Crystals of four elements: degree of spin polarisation near the Fermi level, net spin moment per atom and density of states near the Fermi level

Calculations with SIESTA at the PW91 level furnish the degree of spin polarisation near the Fermi level, net spin moment per atom and density of states near the Fermi level of the 7 crystals of four elements collected in the following table. The crystal structures had previously been relaxed with PBE. It should be borne in mind that the mean atomic mass follows from the formula rather than from the calculations.

```
crystal             degree of spin polarisation (%)  net moment per atom (μB)  mean atomic mass (u)  DOS within 0.2 eV of the Fermi level (states/eV per atom)
TiTaPb2O6 (P4/mmm)                               15                       0.0                    74                                                      0.311
MnFeAs2O6 (R3m)                                 100                       0.1                    36                                                      0.213
NbRuPb2O6 (P4/mmm)                               52                       0.1                    70                                                      0.275
Sr2NbRuO6 (P4/mmm)                               47                       0.1                    47                                                      0.237
Sr2HfRuO6 (I4/m)                                 99                       0.2                    55                                                      0.278
Mn6FeIrN2 (Fm-3m)                                12                       0.5                    61                                                      1.195
MnFeBi2O6 (P4/mmm)                               44                       0.7                    62                                                      0.395
```

In most cases, the crystal with the higher density of states near the Fermi level of a given pair is the one with the lower degree of spin polarisation near the Fermi level. Compare Sr2HfRuO6 with Sr2NbRuO6: the density of states near the Fermi level is higher for Sr2HfRuO6 (0.278 states/eV per atom, against 0.237 states/eV per atom), whereas the degree of spin polarisation near the Fermi level is higher (99 %, against 47 %). Averaged over the 3 crystals that contain manganese, the density of states near the Fermi level is 0.601 states/eV per atom, compared with 0.275 states/eV per atom for the others. The density of states near the Fermi level ranges from 0.213 states/eV per atom for MnFeAs2O6 to 1.195 states/eV per atom for Mn6FeIrN2. Although the density of states near the Fermi level of NbRuPb2O6, 0.275 states/eV per atom, is close to that of Sr2HfRuO6, 0.278 states/eV per atom, their degrees of spin polarisation near the Fermi level differ markedly, at 52 % and 99 %.